Here we look at 10 point defects in crystals that contain lanthanum. For each one, the table gives the maximum gap near the Fermi level and maximum atomic spin moment as calculated with PBEsol using SIESTA 5.4.2. For the geometry, the structures were taken as relaxed earlier with PBE.

| crystal | crystal structure | defect | max. gap near the Fermi level (eV) | max. spin moment of an atom (μB) |
|---|---|---|---|---|
| LaYAl2O6 | R32 | La vacancy, cell of 39 atoms | 4.5 | 0.321 |
| La2LuY3O9 | Cm | Y vacancy (site 2 of 3), cell of 29 atoms | 3.4 | 0.627 |
| CsLaNF | R3m | C-doped, cell of 28 atoms | 0.9 | 0.580 |
| La2HfWO8 | Pc | La vacancy (site 1 of 2), cell of 23 atoms | 2.1 | 0.666 |
| LaNbO4 | I4_1/a | Ba-doped, cell of 24 atoms | 4.0 | 0.087 |
| La3AgSiS7 | P6_3 | 3.57% P | 1.5 | 0.469 |
| LaYO3 | Cm | H interstitial, cell of 31 atoms | 2.9 | 0.142 |
| BaLaGaO4 | P2_12_12_1 | Cd-doped, cell of 28 atoms | 3.0 | 0.252 |
| Cs3La3Si2I4 | Cc | Hf-doped, cell of 24 atoms | 0.3 | 0.265 |
| La5YO9 | R3 | N-doped, cell of 30 atoms | 3.1 | 0.552 |

Among these crystals, the La vacancy in La2HfWO8 has the largest maximum atomic spin moment (0.666 μB). The smallest value, 0.087 μB, is found for Ba-doped LaNbO4. In this set of crystals, the maximum gap near the Fermi level does not tell us much about the maximum atomic spin moment. The two show no clear connection.